The following table gives formation energy, density and volume per atom for 10 crystals that contain gallium, as calculated by MACE at the MACE-MPA-0 level. The mean atomic mass is not a calculated result. It follows from the chemical formula.

```
crystal        structure  mean atomic mass (u)  formation energy (eV/atom)  density (g/cm³)  volume per atom (Å³)
ScGaIn2N4          I-4m2                 50.04                      -0.308              7.0                11.918
GaIn5N6             Pmm2                 60.66                      -0.023              6.6                15.354
Y2Ga3N5           I4/mmm                 45.70                      -0.603              6.1                12.413
GaAlN2          I4_1/amd                 31.18                      -0.621              5.7                 9.055
GaAlSb2             Ima2                 85.06                      -0.168              4.7                29.853
Al2Ga3InAs6           Cm                 68.96                      -0.363              4.7                24.529
Al2GaSb3              Cm                 81.49                      -0.169              4.5                29.870
Ga3InAsP3           Amm2                 61.48                      -0.356              4.4                22.978
Ga3InP4              R3m                 55.99                      -0.354              4.2                22.341
Al8Ga2SbAs5P4         C2                 48.78                      -0.459              3.6                22.815
```

Formation energy: maximum -0.023 eV/atom for GaIn5N6, minimum -0.621 eV/atom for GaAlN2. A higher formation energy mostly goes with a higher mean atomic mass. The tendency does not hold for ScGaIn2N4 compared with Al2Ga3InAs6. Although ScGaIn2N4 has the higher formation energy (-0.308 eV/atom, against -0.363 eV/atom for Al2Ga3InAs6), its mean atomic mass of 50.04 u is lower than the 68.96 u of Al2Ga3InAs6.